## Minimum direct gap and volume per atom of crystals of space group P-6m2

The table below lists the minimum direct gap and volume per atom of 10 crystals of space group P-6m2, calculated with LDA in SIESTA. The mean atomic mass follows from the formula alone and is not computed.

| crystal | minimum direct gap (eV) | volume per atom (Å³) | mean atomic mass (u) |
|---|---|---|---|
| Al2CuAgO4 | 2.2 | 10.2 | 36.17 |
| Mg3ZnO4 | 2.9 | 10.8 | 25.29 |
| Sc2GaInO6 | 2.7 | 11.7 | 37.04 |
| GaBPN | 0.8 | 15.0 | 31.38 |
| CrMoS4 | 0.7 | 15.9 | 46.03 |
| W3MoS8 | 1.6 | 16.9 | 75.33 |
| TiSiO4 | 4.0 | 20.2 | 23.32 |
| SiGe | 0.6 | 21.1 | 50.36 |
| MgGeTeSe | 0.7 | 32.7 | 75.88 |
| Sr2IBr3 | 3.2 | 44.9 | 90.31 |

Crystals with a larger volume per atom tend to have a higher mean atomic mass as well. Compare TiSiO4 and Sc2GaInO6: the volume per atom is 20.2 Å³ for TiSiO4 and 11.7 Å³ for Sc2GaInO6, so TiSiO4 has the larger volume per atom. Its mean atomic mass, however, is lower: 23.32 u against 37.04 u. The mean volume per atom is 13.2 Å³ over the 4 crystals that contain oxygen and 24.4 Å³ over the rest.